Shear modulus, density and bulk modulus across crystals of four elements

Here are 10 crystals of four elements, each with its shear modulus, density and bulk modulus as calculated with SevenNet-0 in SevenNet. A calculation like this says nothing about whether each crystal can be made. A few of them are known only on paper.

```
crystal,structure,shear modulus (GPa),density (g/cm³),bulk modulus (GPa)
TaWMoAs3,P3m1,47.86,11.260,167
ZrHf2CN,R3m,55.59,10.516,179
Nb3CoPd2Ge3,Amm2,33.34,9.060,154
LuNiAg2O4,C2/m,23.44,7.581,102
Ti2Pb2SO5,Amm2,29.37,6.505,62
Ba2ZrTiO6,P4mm,78.92,5.907,132
Si3Ge8Sn6C3,Pm,18.66,5.302,58
Al2Ga5SbAs6,R3m,23.84,4.695,55
Na4CuAuP2,C2/m,14.58,4.119,37
Ti3CrCu2S8,R-3m,31.42,3.852,90
```

TaWMoAs3 has the highest density in the table, at 11.260 g/cm³. Ti3CrCu2S8 has the lowest density, at 3.852 g/cm³. Crystals with a higher density tend to have a higher bulk modulus as well. Compare Si3Ge8Sn6C3 and Ti3CrCu2S8. The density is 5.302 g/cm³ for Si3Ge8Sn6C3 and 3.852 g/cm³ for Ti3CrCu2S8, so Si3Ge8Sn6C3 has the higher density. Still, its bulk modulus of 58 GPa is lower than the 90 GPa of Ti3CrCu2S8.